Crystals of space group Pm that contain sulfur: effective electron mass and band gap

Values of effective electron mass and band gap are given for 10 crystals of space group Pm that contain sulfur. All were obtained from PBEsol calculations performed with Quantum ESPRESSO.

```
crystal        electron mass (mₑ)  band gap (eV)
Mg4TeSe2S                   0.207            1.8
Y2Tl2S3O                    0.645            1.3
ZnCd3S4                     0.129            1.2
BaSnC2S2N2Cl2               0.859            2.5
MgMnCd2S4                   0.152            0.9
Zn4Te2SeS                   0.103            0.3
Pb2SeSO6                    0.569            2.9
Zn8Cd2TeSeS8                0.136            0.6
Zn4TeSe2S                   0.113            0.7
Rb2S3N2O3                   1.224            1.1
```

In general, the effective electron mass is larger where the band gap is larger. Although Mg4TeSe2S has a larger band gap than Rb2S3N2O3 (1.8 eV and 1.1 eV), its effective electron mass of 0.207 mₑ is smaller than the 1.224 mₑ of Rb2S3N2O3. Of the crystals listed, Pb2SeSO6 has the largest band gap (2.9 eV) and Zn4Te2SeS the smallest (0.3 eV). Among the crystals, the 4 that contain zinc average 0.7 eV in band gap, against 1.8 eV for the remainder.